# Table of band gaps for crystals that contain caesium

Listed are 11 crystals that contain caesium with their band gaps, as calculated with RPBE in GPAW. Structures had previously been relaxed with PBE. The mean atomic mass follows directly from the composition and is not a result of the calculations.

| crystal | band gap (eV) | mean atomic mass (u) |
|---|---|---|
| CsHg4As3 (P4/mmm) | 0.00 | 145.00 |
| Cs3KAg2Bi2 (Pm) | 0.85 | 133.94 |
| Cs2PdBiAs (Amm2) | 0.60 | 131.23 |
| CsGaTeSe (Fmmm) | 1.38 | 102.30 |
| Cs3KAg2As2 (Pm) | 1.03 | 100.43 |
| CsYCdSe3 (Cmcm) | 2.26 | 95.19 |
| CsAlTeSe (Fmmm) | 2.26 | 91.62 |
| CsKFe4As4 (Cmmm) | 0.00 | 69.51 |
| CsHf2AlS5O (Amm2) | 1.12 | 69.32 |
| Cs2RbBiF6 (Fm-3m) | 4.91 | 67.43 |
| CsKF2 (P4/mmm) | 5.30 | 52.50 |

For the 4 crystals that contain arsenic, the mean band gap is 0.41 eV, against 2.58 eV for the others. The band gap broadly runs against the mean atomic mass: crystals whose mean atomic mass is higher mostly have a smaller band gap. CsGaTeSe departs from this: its mean atomic mass is higher than that of CsKFe4As4 (102.30 u against 69.51 u), yet its band gap is larger (1.38 eV against 0.00 eV).